# Work function and density of states near the Fermi level in a set of films with (101) faces

This table gathers calculated work function and density of states near the Fermi level for 11 films with (101) faces. The calculations were done in the unnamed plane-wave code with HISS. We took the crystal structures as relaxed beforehand with r2SCAN.

| crystal | crystal structure | film | work function (eV) | DOS within 0.2 eV of the Fermi level (states/eV per atom) |
|---|---|---|---|---|
| NiPdSn4(101) | P4/mmm | 11.0 Å | 4.45 | 0.4 |
| Mg2TaPt3(101) | P4/mmm | 11.1 Å | 4.22 | 0.3 |
| Nb2Ni(101) | I4/mcm | 11.4 Å | 4.13 | 0.8 |
| WMo8(101) | I4/mmm | 8.9 Å | 3.87 | 0.5 |
| Zr2TaGe2(101) | P4/mbm | 9.9 Å | 3.86 | 0.4 |
| Ti5AlSb2(101) | I4/mcm | 9.2 Å | 3.83 | 0.5 |
| V5S4(101) | I4/m | 11.8 Å | 3.78 | 0.3 |
| Ta3WMo2(101) | P4/mmm | 9.1 Å | 3.76 | 0.6 |
| Nb4Sn3(101) | I4/mmm | 3.5 Å | 3.68 | 0.7 |
| Sc3AuRu2(101) | P4/mmm | 12.3 Å | 3.26 | 0.4 |
| La2BiTe(101) | I4_1/amd | 11.6 Å | 3.22 | 0.3 |

We see no clear link between the work function and the density of states near the Fermi level among these crystals. The work function spans from 3.22 eV for La2BiTe(101) to 4.45 eV for NiPdSn4(101). Compare V5S4(101) and Ta3WMo2(101). Their work functions are close, at 3.78 eV and 3.76 eV, while the density of states near the Fermi level is 0.3 states/eV per atom for V5S4(101) and 0.6 states/eV per atom for Ta3WMo2(101).